The following table gathers calculated electron affinity and ionisation energy for 9 sheets that contain selenium. The calculations were performed in VASP at the r2SCAN+rVV10 level. The geometries used here are those obtained from an earlier relaxation with PBE+D3(BJ).

```
crystal              form  electron affinity (eV)  ionisation energy (eV)
ZrHfTeSe3    single layer                   5.015                   5.119
Sb2Te2Se         3 layers                   4.330                   4.670
Hf2TeSe3     single layer                   5.072                   5.312
WSe2             3 layers                   3.857                   5.051
HfSeS            2 layers                   5.115                   6.098
ZrSeS            2 layers                   5.825                   6.741
ZrHf2Te2Se4  single layer                   4.972                   5.020
Sb2TeSe2         2 layers                   4.593                   5.201
InSe             2 layers                   4.464                   5.928
```

No crystal in the table exceeds ZrSeS in ionisation energy (6.741 eV), and none falls below Sb2Te2Se (4.670 eV). A larger electron affinity tends to accompany a higher ionisation energy in this table.

The tendency does not hold for ZrHfTeSe3 and InSe. Although the electron affinity of ZrHfTeSe3 is larger (5.015 eV as against 4.464 eV), its ionisation energy of 5.119 eV is lower than the 5.928 eV of InSe. Those crystals that contain tellurium, 5 in number, average 5.064 eV in ionisation energy, whereas the rest average 5.954 eV.